Table of calculated elastic constant C13, longitudinal speed of sound and minimum optical phonon frequency: crystals that contain nitrogen

Listed below are 10 crystals that contain nitrogen together with their elastic constant C13, longitudinal speed of sound and minimum optical phonon frequency. Each value comes from a calculation with PET-OMAD-S in UPET 0.3.1.

```json
[
  {"crystal": "Ba2NCl (R-3m)", "C13 (GPa)": 28.3, "longitudinal speed of sound (km/s)": 3.6, "min. optical phonon at Γ (cm⁻¹)": 64},
  {"crystal": "Ga5As2P2N (R3m)", "C13 (GPa)": 41.8, "longitudinal speed of sound (km/s)": 5.2, "min. optical phonon at Γ (cm⁻¹)": 44},
  {"crystal": "In6PN5 (P31m)", "C13 (GPa)": 75.0, "longitudinal speed of sound (km/s)": 5.2, "min. optical phonon at Γ (cm⁻¹)": 73},
  {"crystal": "Hf3Sn3N8 (R-3m)", "C13 (GPa)": 111.8, "longitudinal speed of sound (km/s)": 5.8, "min. optical phonon at Γ (cm⁻¹)": 64},
  {"crystal": "HfTiMoN3 (P3m1)", "C13 (GPa)": 234.4, "longitudinal speed of sound (km/s)": 6.0, "min. optical phonon at Γ (cm⁻¹)": 107},
  {"crystal": "ZrTaNb2N4 (P-6m2)", "C13 (GPa)": 177.9, "longitudinal speed of sound (km/s)": 7.0, "min. optical phonon at Γ (cm⁻¹)": 105},
  {"crystal": "NbN (WC type)", "C13 (GPa)": 155.7, "longitudinal speed of sound (km/s)": 8.1, "min. optical phonon at Γ (cm⁻¹)": 506},
  {"crystal": "Al3Ga2BN6 (P3m1)", "C13 (GPa)": 112.0, "longitudinal speed of sound (km/s)": 8.3, "min. optical phonon at Γ (cm⁻¹)": 94},
  {"crystal": "Sc4InN5 (I4/mmm)", "C13 (GPa)": 112.0, "longitudinal speed of sound (km/s)": 8.4, "min. optical phonon at Γ (cm⁻¹)": 110},
  {"crystal": "ScAlGaN3 (P3m1)", "C13 (GPa)": 91.6, "longitudinal speed of sound (km/s)": 8.8, "min. optical phonon at Γ (cm⁻¹)": 141}
]
```

At the upper end of the minimum optical phonon frequency values is NbN, with 506 cm⁻¹. At the lower end is Ga5As2P2N, with 44 cm⁻¹. In most cases, a higher longitudinal speed of sound goes together with a higher minimum optical phonon frequency.

Compare Al3Ga2BN6 and HfTiMoN3: the longitudinal speed of sound is higher for Al3Ga2BN6 (8.3 km/s as opposed to 6.0 km/s), yet the minimum optical phonon frequency of Al3Ga2BN6 is lower, at 94 cm⁻¹ against 107 cm⁻¹. In the comparison of Sc4InN5 with NbN, the tendency is broken as well. The longitudinal speed of sound is 8.4 km/s for Sc4InN5 and 8.1 km/s for NbN, so Sc4InN5 has the higher longitudinal speed of sound. The minimum optical phonon frequency of Sc4InN5 is still lower, with 110 cm⁻¹ against 506 cm⁻¹.